**Record of band gap and mean nearest-neighbour distance for single layers that contain sulfur**

Runs in VASP with PBEsol gave the band gap and mean nearest-neighbour distance of the 6 single layers that contain sulfur listed in the table.

```
crystal     band gap (eV)  mean nearest-neighbour distance (Å)
Zn3Si2GeS9           0.00                                2.301
AlGa2In3S6           2.16                                2.413
Sn3TeSeS4            0.93                                2.615
BiSb3S6              0.65                                2.652
Hf4Te3SeS4           0.00                                2.615
W4Se7S               1.65                                2.481
```

In this table, knowing the band gap of a crystal said little about its mean nearest-neighbour distance. The largest mean nearest-neighbour distance in the table was found for BiSb3S6, at 2.652 Å. The smallest mean nearest-neighbour distance was that of Zn3Si2GeS9, at 2.301 Å.